## Computed band gaps for a set of crystals that contain tellurium

Calculated values of the band gaps are presented for 10 crystals that contain tellurium. The calculations were carried out with VASP at the r2SCAN+D3(BJ) level. Prior to these calculations, all structures were relaxed using r2SCAN. The mean atomic mass is not a calculated quantity but follows directly from the chemical formula.

```
crystal     structure  band gap (eV)  mean atomic mass (u)
Hg4TeSeS2        Amm2           0.00                 134.1
Hg6TeSe3S2       P3m1           0.00                 136.0
Ag2Te          P2_1/c           0.00                 114.4
InTe             Immm           0.00                 121.2
Cu2HgSiTe4      I-42m           0.29                 108.3
InCuTe2         I-42d           0.44                 108.4
Cd4TeSeS2        Amm2           0.76                  90.0
ZnBeTeS           R3m           1.34                  58.5
Mg2Zn2Te3S       Pmm2           1.63                  74.3
ZnTe         wurtzite           1.83                  96.5
```

A larger band gap is, for the most part, accompanied by a lower mean atomic mass. ZnTe and ZnBeTeS run counter to this tendency. The band gap of ZnTe (1.83 eV) exceeds that of ZnBeTeS (1.34 eV), whereas the mean atomic mass of ZnTe (96.5 u) is higher than that of ZnBeTeS (58.5 u).